### Data set of crystals that contain hafnium with maximum zone-centre phonon frequency without LO shift, volume per atom and density

Listed below are the maximum zone-centre phonon frequency without LO shift, volume per atom and density of 14 crystals that contain hafnium, as calculated with r2SCAN in VASP. Unlike the other columns, the mean atomic mass was not calculated but taken from the formula.

| crystal | structure | max. phonon at Γ, no LO shift (cm⁻¹) | mean atomic mass (u) | volume per atom (Å³) | density (g/cm³) |
|---|---|---|---|---|---|
| HfTe | WC type | 178.92 | 153.0 | 23.3 | 10.9 |
| HfSiC2 | P-4m2 | 772.35 | 57.6 | 13.0 | 7.3 |
| CaHfO3 | cubic perovskite | 636.11 | 53.3 | 13.5 | 6.6 |
| HfTaB2 | P4/mmm | 642.75 | 95.3 | 12.9 | 12.3 |
| HfAu2 | I4/mmm | 144.85 | 190.8 | 18.3 | 17.3 |
| HfNiSn | half-Heusler | 227.89 | 118.6 | 18.6 | 10.6 |
| Hf2SnO6 | Immm | 675.00 | 63.5 | 10.7 | 9.8 |
| CaHfN2 | R-3m | 637.22 | 61.6 | 13.0 | 7.9 |
| HfO2 | Pca2_1 | 752.66 | 70.2 | 11.0 | 10.6 |
| HfTeH2O6 | R-3 | 1353.11 | 40.4 | 9.0 | 7.5 |
| HfWO5 | Pmma | 977.81 | 63.2 | 12.5 | 8.4 |
| HfNi2 | cubic Laves | 355.50 | 98.6 | 13.4 | 12.2 |
| HfHg2 | cubic Laves | 213.94 | 193.2 | 21.4 | 15.0 |
| SrHfSb2Te2 | P4mm | 144.33 | 127.5 | 28.6 | 7.4 |

Across the table, a lower maximum zone-centre phonon frequency without LO shift is mostly found in crystals whose volume per atom is larger. One exception is HfSiC2: its volume per atom is larger than that of Hf2SnO6 (13.0 Å³ against 10.7 Å³), yet its maximum zone-centre phonon frequency without LO shift is higher, at 772.35 cm⁻¹ against 675.00 cm⁻¹.

A mean maximum zone-centre phonon frequency without LO shift of 878.94 cm⁻¹ is found for the 5 crystals that contain oxygen, and one of 368.64 cm⁻¹ for all others. Of all entries, HfTeH2O6 has the highest maximum zone-centre phonon frequency without LO shift (1353.11 cm⁻¹) and SrHfSb2Te2 the lowest (144.33 cm⁻¹).